Minimum optical phonon frequency, elastic constant C11 and elastic constant C44 of crystals of space group R3m

The table lists minimum optical phonon frequency, elastic constant C11 and elastic constant C44 for 17 crystals of space group R3m. All values were calculated with SevenNet-l3i5+D3(BJ) in SevenNet 0.13.0.

| crystal | min. optical phonon at Γ (cm⁻¹) | C11 (GPa) | C44 (GPa) |
|---|---|---|---|
| YSc5In2N8 | 62.15 | 350.3 | 100 |
| YSc2In2N5 | 81.96 | 327.8 | 96 |
| AlAsO3 | 249.49 | 256.4 | 37 |
| In5AsP4 | 40.65 | 115.0 | 31 |
| Ga2CS | 101.57 | 211.0 | 29 |
| Al3In2P5 | 42.92 | 120.2 | 28 |
| Li2AlGaGe2 | 74.88 | 114.4 | 28 |
| BiSbTe2Se | 39.61 | 64.9 | 23 |
| Ga3In4As7 | 25.12 | 93.1 | 22 |
| Ga3In2SbAs4 | 27.37 | 86.5 | 19 |
| Ga3In2As4N | 27.58 | 88.2 | 18 |
| MgZnSe2 | 42.12 | 77.6 | 12 |
| Mg4Cd3Se3S4 | 19.95 | 76.9 | 12 |
| KYI2F2 | 35.58 | 50.2 | 11 |
| Cd3Hg4Se3S4 | 13.43 | 73.5 | 10 |
| RbLiIBr | 47.48 | 14.9 | 9 |
| CeZrS2O2 | 79.91 | 118.8 | 5 |

The elastic constant C44 and the elastic constant C11 tend to rise together. Crystals with a higher elastic constant C44 mostly have a higher elastic constant C11. BiSbTe2Se goes against this trend. Its elastic constant C44 is higher than that of CeZrS2O2, 23 GPa against 5 GPa. Yet its elastic constant C11 is lower, 64.9 GPa against 118.8 GPa. Split the table by whether the crystals contain nitrogen. The 3 that do average 255.4 GPa in elastic constant C11. The rest average 105.2 GPa. The elastic constant C11 spans from 14.9 GPa for RbLiIBr to 350.3 GPa for YSc5In2N8.